**Calculated maximum shift of a host atom and outward shift of the neighbours for point defects in crystals that contain silicon**

I ran Tersoff calculations in LAMMPS 22 Jul 2025 for 11 point defects in crystals that contain silicon. The table gives their maximum shift of a host atom and outward shift of the neighbours.

| crystal | crystal structure | defect | max. shift of a host atom (Å) | mean outward shift of neighbours (Å) |
|---|---|---|---|---|
| SiGe3 | P2_1/m | Ge-on-Si antisite, cell of 32 atoms | 0.035 | 0.03 |
| Si6Ge | R3m | Si-on-Ge antisite (site 2 of 2), cell of 42 atoms | 0.037 | −0.03 |
| SiGe | P-6m2 | Si-on-Ge antisite (next to 3 Ge and 1 Si), cell of 32 atoms | 0.038 | −0.03 |
| SiGe7 | Cm | Si vacancy, cell of 31 atoms | 0.137 | 0.12 |
| Si3Ge7 | Imm2 | Ge vacancy (site 3 of 4), cell of 29 atoms | 0.185 | 0.13 |
| SiGe5 | R3 | Ge vacancy (site 6 of 6), cell of 23 atoms | 0.200 | 0.14 |
| Si5Ge3 | P-43m | Si vacancy (next to 4 Si), cell of 31 atoms | 0.209 | 0.21 |
| SiO2 | C2 | O vacancy (site 5 of 5), cell of 35 atoms | 0.329 | −0.31 |
| Si5C3 | Cm | C-on-Si antisite (next to 3 C), cell of 32 atoms | 0.336 | −0.24 |
| SiC | R3m | Si vacancy (site 4 of 5), cell of 39 atoms | 0.380 | 0.33 |
| Si9C | R3m | Si vacancy (site 6 of 9), cell of 39 atoms | 0.958 | −0.28 |

The outward shift of the neighbours of the Si vacancy in SiC is the largest here, 0.33 Å. The outward shift of the neighbours of the O vacancy in SiO2 is the smallest, −0.31 Å. I see no clear relation between outward shift of the neighbours and maximum shift of a host atom in this table.